Using PBE+D3(BJ) in Quantum ESPRESSO, we computed the formation energy and mean nearest-neighbour distance of 17 crystals that contain lithium. The table summarizes these results. The mean atomic mass is not a computed result. It follows directly from the chemical formula.

```
crystal     structure  formation energy (eV/atom)  mean nearest-neighbour distance (Å)  mean atomic mass (u)
LiLaBr4          R-3m                     -1.7419                                 2.96                  77.6
LiSbBr4          R-3m                     -0.8551                                 2.83                  74.7
LiAlTe2          R-3m                     -0.6136                                 2.82                  72.3
LiAsBr4          R-3m                     -0.7594                                 2.72                  66.9
Li2Ag4Se3       P-3m1                     -0.2676                                 2.65                  75.8
LiBiCl4          C2/m                     -1.3685                                 2.63                  59.6
Li4I3Cl          P3m1                     -1.5414                                 2.57                  55.5
LiAlBr2Cl2         Cm                     -1.5967                                 2.41                  44.1
Li2Ag4O3        P-3m1                     -0.4783                                 2.17                  54.8
LiSbO2           P4mm                     -1.5366                                 2.00                  40.2
LiAsO2           P4mm                     -1.3352                                 1.92                  28.5
LiGaO2           P4mm                     -1.5696                                 1.90                  27.2
LiS2ClO2         Imm2                      0.1423                                 1.76                  23.1
Li2C3            C2/m                      0.2308                                 1.70                  10.0
LiAs2HO6          R32                     -1.0427                                 1.69                  25.4
Li4C2N3F3       P-62m                     -0.4361                                 1.58                  12.6
LiHN2O6           R32                      0.9232                                 1.44                  13.2
```

Crystals with a larger mean nearest-neighbour distance tend to have a higher mean atomic mass. The trend is not strict. An exception appears for LiAlTe2 and Li2Ag4Se3. Their mean nearest-neighbour distances are 2.82 Å and 2.65 Å, so the mean nearest-neighbour distance of LiAlTe2 is larger. Their mean atomic masses are 72.3 u and 75.8 u, so the mean atomic mass of LiAlTe2 is lower. The comparison of Li2C3 with LiHN2O6 gives another counterexample. For Li2C3, the mean nearest-neighbour distance is 1.70 Å, and for LiHN2O6, it is 1.44 Å. Despite the larger mean nearest-neighbour distance, Li2C3 has a mean atomic mass of 10.0 u, which is lower than the 13.2 u of LiHN2O6. At 2.96 Å, LiLaBr4 shows the largest mean nearest-neighbour distance of the set. LiHN2O6 shows the smallest, with 1.44 Å.